Computed distance to the site's neighbours and change in volume per atom, mercury-doped crystals that contain selenium

Listed below are 15 mercury-doped crystals that contain selenium with their distance to the site's neighbours and change in volume per atom. All values were calculated with PBE+D3(BJ), using GPAW.

| crystal | crystal structure | defect | mean distance to neighbours (Å) | change in volume (%) |
|---|---|---|---|---|
| Ga4Se3S | P3m1 | Hg-doped, cell of 48 atoms | 2.5823 | 0.10 |
| Ga4SeS3 | Cm | Hg-doped, cell of 32 atoms | 2.6147 | 0.22 |
| Ga2SeS | P-6m2 | Hg-doped, cell of 32 atoms | 2.6292 | 0.18 |
| Ga2In2Se3S | P3m1 | Hg-doped, cell of 32 atoms | 2.6321 | 0.18 |
| Ga3InSe4 | P2_1/m | Hg-doped, cell of 32 atoms | 2.6392 | -0.79 |
| Al4TeSeS2 | P3m1 | Hg-doped, cell of 32 atoms | 2.6471 | -0.65 |
| GaSe | R3m | Hg-doped, cell of 28 atoms | 2.6580 | 0.08 |
| GaInSeS | R3m | Hg-doped, cell of 28 atoms | 2.6637 | -1.17 |
| Ga2Tl2TeSe3 | P3m1 | Hg-doped, cell of 32 atoms | 2.6793 | -1.22 |
| GaInSe2 | P6_3mc | Hg-doped, −1.5% biaxial strain in the (0001) plane, cell of 32 atoms | 2.6832 | -1.27 |
| InSe | R3m | Hg-doped, cell of 28 atoms | 2.7260 | -0.64 |
| Ga2TeSe | P-6m2 | Hg-doped, cell of 32 atoms | 2.7528 | -0.33 |
| GaIn3Te2Se2 | P3m1 | Hg-doped, cell of 32 atoms | 2.8193 | -1.04 |
| GaInTeSe | P-6m2 | Hg-doped, cell of 32 atoms | 2.8223 | -1.26 |
| GaIn3TeSe3 | P3m1 | Hg-doped, cell of 32 atoms | 2.8345 | -1.09 |

At the top of the range in distance to the site's neighbours stands Hg-doped GaIn3TeSe3, with 2.8345 Å. At the bottom stands Hg-doped Ga4Se3S, with 2.5823 Å. As a rule, though with exceptions, a crystal with a larger distance to the site's neighbours here has a smaller change in volume per atom. One exception: Hg-doped Ga2TeSe has a larger distance to the site's neighbours than Hg-doped GaInSeS, 2.7528 Å against 2.6637 Å, but a larger change in volume per atom, -0.33 % against -1.17 %. Hg-doped Ga2In2Se3S and Hg-doped Ga3InSe4 have nearly the same distance to the site's neighbours (2.6321 Å and 2.6392 Å) but clearly different change in volume per atom: 0.18 % against -0.79 %. Mean distance to the site's neighbours: 2.7592 Å for the 6 crystals that contain tellurium, 2.6476 Å for the rest.